A table of minimum optical phonon frequency and Young's modulus for crystals with the Heusler structure

Take 17 crystals with the Heusler structure. Their minimum optical phonon frequency and Young's modulus were worked out with PBEsol in VASP, and that is what the table shows.

```json
[
  {"crystal": "Ac2ZnPb", "min. optical phonon at Γ (cm⁻¹)": 81, "Young's modulus (GPa)": 42},
  {"crystal": "Ac2ZnHg", "min. optical phonon at Γ (cm⁻¹)": 65, "Young's modulus (GPa)": 58},
  {"crystal": "MgCdAg2", "min. optical phonon at Γ (cm⁻¹)": 94, "Young's modulus (GPa)": 68},
  {"crystal": "Zn2AgAu", "min. optical phonon at Γ (cm⁻¹)": 100, "Young's modulus (GPa)": 74},
  {"crystal": "LiZnCu2", "min. optical phonon at Γ (cm⁻¹)": 136, "Young's modulus (GPa)": 78},
  {"crystal": "MgScAg2", "min. optical phonon at Γ (cm⁻¹)": 85, "Young's modulus (GPa)": 84},
  {"crystal": "LiIn2Pt", "min. optical phonon at Γ (cm⁻¹)": 113, "Young's modulus (GPa)": 95},
  {"crystal": "ZrCdAg2", "min. optical phonon at Γ (cm⁻¹)": 112, "Young's modulus (GPa)": 100},
  {"crystal": "TiNi2Sn", "min. optical phonon at Γ (cm⁻¹)": 117, "Young's modulus (GPa)": 116},
  {"crystal": "NbV2W", "min. optical phonon at Γ (cm⁻¹)": 181, "Young's modulus (GPa)": 119},
  {"crystal": "MgNi2Ge", "min. optical phonon at Γ (cm⁻¹)": 138, "Young's modulus (GPa)": 123},
  {"crystal": "ScAlCu2", "min. optical phonon at Γ (cm⁻¹)": 117, "Young's modulus (GPa)": 139},
  {"crystal": "HfVFe2", "min. optical phonon at Γ (cm⁻¹)": 209, "Young's modulus (GPa)": 161},
  {"crystal": "Al2CoCu", "min. optical phonon at Γ (cm⁻¹)": 159, "Young's modulus (GPa)": 185},
  {"crystal": "CrBe2Co", "min. optical phonon at Γ (cm⁻¹)": 232, "Young's modulus (GPa)": 209},
  {"crystal": "AlGaCo2", "min. optical phonon at Γ (cm⁻¹)": 229, "Young's modulus (GPa)": 250},
  {"crystal": "Ti2PtMo", "min. optical phonon at Γ (cm⁻¹)": 186, "Young's modulus (GPa)": 251}
]
```

The minimum optical phonon frequency and the Young's modulus go the same way on the whole, in that the higher the one, the higher the other, as a rule rather than without fail. Compare LiZnCu2 with ZrCdAg2. The minimum optical phonon frequency is higher for LiZnCu2 (136 cm⁻¹ against 112 cm⁻¹), but the Young's modulus of LiZnCu2 is lower (78 GPa against 100 GPa). If you split the table, the 3 crystals that contain cobalt come to a mean Young's modulus of 215 GPa, and the rest to 108 GPa.